Log entry: volume per atom, band gap and density of crystals that contain oxygen

Below are the volume per atom, band gap and density for 6 crystals that contain oxygen. I computed every value with PBEsol in VASP.

<table>
<tr><th>crystal</th><th>volume per atom (Å³)</th><th>band gap (eV)</th><th>density (g/cm³)</th></tr>
<tr><td>Cd3SiO (Imma)</td><td>18.42</td><td>0.0</td><td>6.9</td></tr>
<tr><td>Zn2AgBiO4 (Pmc2_1)</td><td>13.49</td><td>0.0</td><td>7.9</td></tr>
<tr><td>NiBiO3 (cubic perovskite)</td><td>10.70</td><td>0.0</td><td>9.8</td></tr>
<tr><td>Al8C4S3O (R3m)</td><td>14.81</td><td>0.3</td><td>2.6</td></tr>
<tr><td>MgZnO2 (Pc)</td><td>11.85</td><td>1.9</td><td>4.3</td></tr>
<tr><td>Nb2PbO6 (R3)</td><td>13.46</td><td>2.7</td><td>6.7</td></tr>
</table>

Crystals with a higher density mostly have a smaller band gap, though not in every case. I note Nb2PbO6 as an exception. Against Al8C4S3O, it has the higher density (6.7 g/cm³ against 2.6 g/cm³), while its band gap is larger (2.7 eV against 0.3 eV).